The following shear modulus, transverse speed of sound, Poisson's ratio and longitudinal speed of sound values were obtained from LAMMPS calculations with EAM. The set comprised 8 elemental crystals.

```
crystal  structure  shear modulus (GPa)  transverse speed of sound (km/s)  Poisson's ratio  longitudinal speed of sound (km/s)
Ru             fcc                  209                             4.221           0.2361                               7.181
Mg            C2/m                   19                             3.240           0.2854                               5.912
Fe             bcc                   80                             3.194           0.2920                               5.892
Ni          I4/mmm                   86                             3.097           0.2940                               5.733
W              bcc                  159                             2.869           0.2804                               5.193
Zr             fcc                   28                             2.062           0.3612                               4.424
Pt            R-3m                   33                             1.235           0.4432                               3.866
W            Pm-3n                   77                             1.962           0.3085                               3.727
```

Ru came out with the highest longitudinal speed of sound, 7.181 km/s. At the other end, W (Pm-3n) gave 3.727 km/s. A higher longitudinal speed of sound mostly went together with a higher transverse speed of sound. Against the tendency, Pt shows a higher longitudinal speed of sound than W (Pm-3n) (3.866 km/s vs. 3.727 km/s), while its transverse speed of sound is lower (1.235 km/s vs. 1.962 km/s).